The table reports volume per atom, density of states near the Fermi level, formation energy and density for 13 crystals that contain niobium. These values were not measured but calculated, with r2SCAN in the unnamed code.

| crystal | volume per atom (Å³) | DOS within 0.2 eV of the Fermi level (states/eV per atom) | formation energy (eV/atom) | density (g/cm³) |
|---|---|---|---|---|
| NbV4N5 (R-3m) | 9.04 | 0.8 | -1.1238 | 6.733 |
| NbAlN2 (P3m1) | 11.97 | 0.4 | -1.0281 | 5.130 |
| Ca2TiNbO6 (P4/mmm) | 12.15 | 0.2 | -3.1982 | 4.331 |
| KScNb2O6 (P4/mmm) | 12.58 | 0.5 | -2.6909 | 4.828 |
| Ti5NbC3 (P31m) | 13.34 | 0.8 | -0.7271 | 5.095 |
| TaNbC (P3m1) | 13.96 | 0.2 | -0.6784 | 11.331 |
| NbNiGe (P6_3mc) | 14.45 | 0.5 | -0.4378 | 8.586 |
| Zr2Nb4C3 (C2/m) | 15.01 | 0.6 | -0.6231 | 7.252 |
| Hf5NbC3 (P31m) | 15.99 | 0.7 | -0.7297 | 11.784 |
| Nb2V2WMo (C2/m) | 16.17 | 0.5 | -0.0748 | 9.713 |
| NbWMo (P3m1) | 16.39 | 0.5 | -0.0737 | 12.589 |
| TaNbAsP (Imm2) | 16.64 | 0.1 | -0.8906 | 9.475 |
| Ti2Nb (Cmcm) | 17.58 | 1.2 | 0.0860 | 5.941 |

In most cases, the formation energy is higher where the volume per atom is larger. Counter to the trend, TaNbAsP shows a formation energy of -0.8906 eV/atom, which is lower than the -0.4378 eV/atom found for NbNiGe, even though TaNbAsP has the larger volume per atom (16.64 Å³ against 14.45 Å³). Values of the volume per atom range from 9.04 Å³ for NbV4N5 to 17.58 Å³ for Ti2Nb.